**Results for crystals that contain chlorine: minimum direct gaps**

For 15 crystals that contain chlorine, the minimum direct gaps were calculated with Quantum ESPRESSO 7.5 at the HSE06 level. The results are given in the table. Structural relaxation had been performed with r2SCAN before the calculations reported here. The mean atomic mass was determined from the formula of each crystal, not from the calculations.

| crystal | mean atomic mass (u) | minimum direct gap (eV) |
|---|---|---|
| CsClO3 (R3m) | 43 | 7.09 |
| RbClO3 (R3m) | 34 | 6.99 |
| CaCl2 (Pbcn) | 37 | 6.99 |
| CaCl2 (Pnnm) | 37 | 6.98 |
| KClO3 (R3m) | 25 | 6.87 |
| CaCl2 (rutile) | 37 | 6.79 |
| CsRbNaYCl6 (F-43m) | 54 | 6.51 |
| CaCl2 (fluorite) | 37 | 6.27 |
| K3ScCl6 (Fm-3m) | 37 | 5.65 |
| CsAgCl2 (Cmcm) | 78 | 4.06 |
| K5PS4Cl2 (Amm2) | 35 | 4.01 |
| CdCl2 (Pnnm) | 61 | 3.89 |
| K3PCl6 (Fm-3m) | 36 | 3.85 |
| K2PtCl4 (P4/mmm) | 59 | 3.39 |
| YH2Cl (P6/mmm) | 32 | 2.09 |

Of all entries, CsClO3 has the largest minimum direct gap and YH2Cl the smallest, with 7.09 eV and 2.09 eV respectively. Within this table, the minimum direct gap shows no recognisable trend with the mean atomic mass. When the crystals are divided according to whether they contain oxygen, mean minimum direct gaps of 6.98 eV (for the 3 that do) and 5.04 eV (for the others) are found.